Films with (010) faces compared by band gap and mean nearest-neighbour distance

Here are 10 films with (010) faces with their band gap and mean nearest-neighbour distance. The values come from r2SCAN calculations run in the unnamed plane-wave code.

| crystal | crystal structure | film | band gap (eV) | mean nearest-neighbour distance (Å) |
|---|---|---|---|---|
| NbAlO4(010) | Pbcn | 5.6 Å | 4.34 | 1.79 |
| MgZn2O3(010) | Imm2 | 14.7 Å | 2.11 | 1.94 |
| AlGa3PN3(010) | Cm | 5.0 Å | 1.71 | 1.93 |
| Sc4AlN5(010) | Immm | 4.4 Å | 1.20 | 2.10 |
| Sn2Te5(010) | C2/m | 8.6 Å | 0.82 | 2.82 |
| NiAsP(010) | Pca2_1 | 16.7 Å | 0.00 | 2.26 |
| WP2(010) | Cmc2_1 | 22.3 Å | 0.00 | 2.27 |
| CoNiGe2(010) | Pmn2_1 | 5.3 Å | 0.00 | 2.34 |
| Ni8Si2GeSn(010) | – | 10 Å, Sn at the surface | 0.00 | 2.32 |
| TiNiGe2(010) | Pmn2_1 | 11.8 Å | 0.00 | 2.46 |

Broadly, the crystals with a larger mean nearest-neighbour distance are the ones with a smaller band gap, though there are exceptions. A case that breaks the pattern is Sn2Te5(010). Its mean nearest-neighbour distance is larger than that of NiAsP(010) (2.82 Å vs. 2.26 Å), and still its band gap is larger, 0.82 eV against 0.00 eV for NiAsP(010). The largest mean nearest-neighbour distance here belongs to Sn2Te5(010), at 2.82 Å. The smallest mean nearest-neighbour distance belongs to NbAlO4(010), at 1.79 Å.